## Computed formation energies of selected crystals of space group Pmn2_1 that contain germanium

Calculated values of formation energies for 10 crystals of space group Pmn2_1 that contain germanium follow. Method: PBE. Program: GPAW. Unlike the other columns, the mean atomic mass follows directly from the formula.

```
crystal,formation energy (eV/atom),mean atomic mass (u)
Ti2Pt2SiGe,-0.884,97.8
Ge3Sn,0.045,84.1
Ti2NiIrGe2,-0.676,82.0
Ti2Ni2PtGe,-0.558,80.1
MgNi2AgGe2,-0.220,65.8
Ti2CoNiGe2,-0.635,59.8
SrCa2MgGe2,-0.484,56.2
CoCuSiGe,-0.132,55.8
Co2SiGe,-0.344,54.6
Ti2Ni2SiGe,-0.762,52.3
```

Across these crystals, the mean atomic mass does not follow the formation energy in any clear way.